Computed ionisation energy, band gap and electron affinity for films with (100) faces that contain oxygen

This table lists 6 films with (100) faces that contain oxygen with their ionisation energy, band gap and electron affinity. All values were calculated with PW91 in SIESTA 5.4.2. The geometries come from an earlier relaxation with PBE.

| crystal | crystal structure | film | ionisation energy (eV) | band gap (eV) | electron affinity (eV) |
|---|---|---|---|---|---|
| HfGeO4(100) | Cmmm | 16.5 Å | 7.7 | 0.8 | 6.958 |
| Ga2O3(100) | C2/m | 6.1 Å | 7.1 | 2.0 | 5.143 |
| Mg5ZnO6(100) | C2/m | 13.6 Å | 4.2 | 1.8 | 2.411 |
| LaAlO3(100) | I4/mcm | 10.8 Å | 6.1 | 3.7 | 2.410 |
| HfO2(100) | P4_2/nmc | 10.8 Å | 5.8 | 3.9 | 1.952 |
| CsClO3(100) | Pmn2_1 | 6.6 Å | 6.0 | 5.6 | 0.458 |

Sorting by band gap brings out a trend: the electron affinity is mostly smaller where the band gap is larger, even if not in every case. Against this tendency, Ga2O3(100) has a larger band gap than Mg5ZnO6(100) (2.0 eV against 1.8 eV) but a larger electron affinity (5.143 eV against 2.411 eV). The largest band gap in the table belongs to CsClO3(100), at 5.6 eV, and the smallest to HfGeO4(100), at 0.8 eV.